### Table of band gap and net spin moment per atom for crystals of space group R3

For each of 11 crystals of space group R3, the band gap and net spin moment per atom were calculated with PBE using Quantum ESPRESSO and are given in the table below. The geometries used here come from an earlier relaxation with PBEsol.

```
crystal,band gap (eV),net moment per atom (μB)
MnFe2BiO6,0.0,0.94
ScFeBi2O6,1.0,0.50
LaFeBi2O6,1.2,0.50
FeRuBi2O6,0.0,0.37
TiMnCo2O6,0.0,0.30
Ni3TeO6,0.5,0.20
CoSnBi2O6,0.0,0.11
Mn2FeCuO6,0.2,0.10
TiMnNi2O6,0.8,0.10
ScTiAl2O6,0.0,0.10
TiAl2BiO6,0.0,0.10
```

Averaged over the 5 crystals that contain iron, the net spin moment per atom is 0.48 μB. Over the remaining crystals it is 0.15 μB. For these crystals, the net spin moment per atom is not a useful indicator of the band gap.